We list 7 crystals of space group P3m1 that contain arsenic in the table below. Each row shows the Poisson's ratio, elastic constant C13, volume per atom and shear modulus of one crystal. These values were computed with PET-OMAD-S in UPET 0.3.1.

```
crystal,Poisson's ratio,C13 (GPa),volume per atom (Å³),shear modulus (GPa)
Ga3AsPN,0.29,50.44,17.825,42
Y3Sc2InAs6,0.28,55.08,22.282,41
Al3Ga2BAs6,0.28,36.97,21.304,39
Al3AsPN,0.32,58.46,17.515,36
Ga2InAs3,0.28,32.02,24.566,31
CaAl2GaAs,0.31,35.23,21.308,24
In3SbAs2,0.30,28.26,30.315,22
```

In most cases, the crystal with the larger volume per atom has the lower elastic constant C13. Compare Y3Sc2InAs6 with Al3Ga2BAs6. The volume per atom is larger for Y3Sc2InAs6 (22.282 Å³ against 21.304 Å³). The elastic constant C13 is higher for Y3Sc2InAs6 (55.08 GPa against 36.97 GPa). This runs against the tendency.